For this part of the report we calculated the minimum direct gap and effective electron mass of 6 crystals of space group R3m that contain carbon using GFN1-xTB in tblite, and the results are collected in the table. The geometries were relaxed first, using PBE, and then kept fixed for these calculations. The mean atomic mass in the table is not a calculated result, since it follows directly from the formula.

| crystal | minimum direct gap (eV) | mean atomic mass (u) | electron mass (mₑ) |
|---|---|---|---|
| TiSi4C5 | 0.903 | 22 | 1.73 |
| ZrSi6C7 | 1.189 | 25 | 4.23 |
| ZrSi4C5 | 1.241 | 26 | 4.14 |
| HfSi4C5 | 1.567 | 35 | 3.10 |
| Si6PbC7 | 2.418 | 33 | 0.54 |
| Si6GeC7 | 2.976 | 23 | 0.52 |

Si6GeC7 comes out with the largest minimum direct gap in the table, 2.976 eV, while TiSi4C5 has the smallest, 0.903 eV. Crystals with a larger effective electron mass mostly have a smaller minimum direct gap. One case that goes against this is ZrSi4C5 compared with TiSi4C5. With an effective electron mass of 4.14 mₑ against 1.73 mₑ, ZrSi4C5 has the larger effective electron mass, but its minimum direct gap of 1.241 eV is larger than the 0.903 eV of TiSi4C5. The minimum direct gap rises steadily along TiSi4C5 0.903 eV, ZrSi4C5 1.241 eV, HfSi4C5 1.567 eV, where one element moves down its group of the periodic table.